The table below lists the elastic constant C33 and bulk modulus of 7 crystals that contain tellurium, which I calculated with LDA in SIESTA 5.4.2.

```
crystal     structure  C33 (GPa)  bulk modulus (GPa)
PtTeSe           P3m1      74.53                79.3
Al2CuAsTe2      I-4m2      93.93                67.9
GaAuTe2         I-42d      72.66                61.1
SnPbTe2          R-3m      73.39                49.9
Sc2Te2Se          R3m      55.47                38.9
ZrTeSe           P3m1      55.18                37.0
GaInTeSe        P-6m2      44.38                32.3
```

The lowest elastic constant C33 belonged to GaInTeSe (44.38 GPa) and the highest elastic constant C33 to Al2CuAsTe2 (93.93 GPa). Crystals with a higher bulk modulus mostly had a higher elastic constant C33 as well.

One exception was PtTeSe: its bulk modulus was higher than that of Al2CuAsTe2 (79.3 GPa against 67.9 GPa), yet its elastic constant C33 was lower (74.53 GPa against 93.93 GPa). Averaged over the 4 crystals that contain selenium, the elastic constant C33 was 57.39 GPa. For the others the mean was 79.99 GPa.